Here you will find 7 films with (110) faces together with their work function, mean nearest-neighbour distance and surface energy. Every value comes from an r2SCAN calculation run in the unnamed plane-wave code.

```
crystal	crystal structure	film	work function (eV)	mean nearest-neighbour distance (Å)	surface energy (J/m²)
ZrPtSn(110)	half-Heusler	13.6 Å	4.2	2.7064	1.915
Al2NiRu(110)	P4/mmm	6.3 Å	4.8	2.4915	2.123
Ta8Au(110)	I4/mmm	13.6 Å	4.8	2.8147	3.004
In(110)	bcc	13.2 Å	3.9	3.1967	0.372
TiFe2Si(110)	Heusler	8.0 Å	4.4	2.3945	3.020
TiNbRu2(110)	P4/mmm	4.3 Å	4.3	2.5537	2.310
CeS(110)	rock salt	4.0 Å	2.5	2.7496	1.335
```

The surface energy spans from 0.372 J/m² for In(110) up to 3.020 J/m² for TiFe2Si(110). Looking at work function and surface energy side by side, most crystals with a larger work function also show a higher surface energy. One exception is Al2NiRu(110). Its work function is larger than that of TiFe2Si(110) (4.8 eV against 4.4 eV), yet its surface energy is lower (2.123 J/m² against 3.020 J/m²).